The table lists maximum atomic spin moment and degree of spin polarisation near the Fermi level for 6 crystals that contain oxygen, calculated with LDA in the unnamed code. These calculations use structures relaxed earlier with PBEsol. The mean atomic mass is not a calculated result. It follows from the formula.

| crystal | structure | mean atomic mass (u) | max. spin moment of an atom (μB) | degree of spin polarisation (%) |
|---|---|---|---|---|
| Sr2RuSnO6 | P4/mmm | 49.10 | 0.1 | 4 |
| SrHfTi2O6 | R32 | 45.78 | 0.1 | 7 |
| CdCu2SnO4 | P-3m1 | 52.78 | 0.1 | 23 |
| FeRuBi2O6 | P4/mmm | 67.09 | 3.0 | 39 |
| VRuBi2O6 | P4/mmm | 66.60 | 0.6 | 40 |
| Sr2RuPbO6 | P4/mmm | 57.95 | 1.2 | 66 |

Crystals with a larger maximum atomic spin moment tend to have a higher mean atomic mass as well. Exceptions exist, among them Sr2RuPbO6 and VRuBi2O6. The maximum atomic spin moment of Sr2RuPbO6 is larger (1.2 μB versus 0.6 μB), while its mean atomic mass is lower (57.95 u versus 66.60 u).